The table covers 7 crystals of space group Pm that contain nitrogen. Its columns give the band gaps, computed with GLLB-SC in GPAW 26.7.0. The structures were relaxed beforehand with PBEsol. The mean atomic mass is not a calculated result. It follows directly from the formula.

| crystal | mean atomic mass (u) | band gap (eV) |
|---|---|---|
| Al7BN8 | 19.48 | 6.54 |
| Al7GaN8 | 23.17 | 5.94 |
| Si2GeN4 | 26.40 | 5.73 |
| HfSi5N8 | 30.78 | 5.09 |
| ZrZnAl2N4 | 33.32 | 4.14 |
| Zr2Si2GeSnN8 | 38.72 | 3.10 |
| HfSi3GeSnN8 | 40.44 | 3.54 |

Of all the crystals here, Al7BN8 has the largest band gap: 6.54 eV. At the other end sits Zr2Si2GeSnN8, with 3.10 eV. On the whole, a crystal with a higher mean atomic mass has a smaller band gap. This is a tendency, not a law. HfSi3GeSnN8 and Zr2Si2GeSnN8 break the pattern. With 40.44 u against 38.72 u, HfSi3GeSnN8 has the higher mean atomic mass. Its band gap of 3.54 eV is larger than the 3.10 eV of Zr2Si2GeSnN8. For the 3 crystals that contain germanium, the band gap averages 4.12 eV. For all the others it averages 5.43 eV.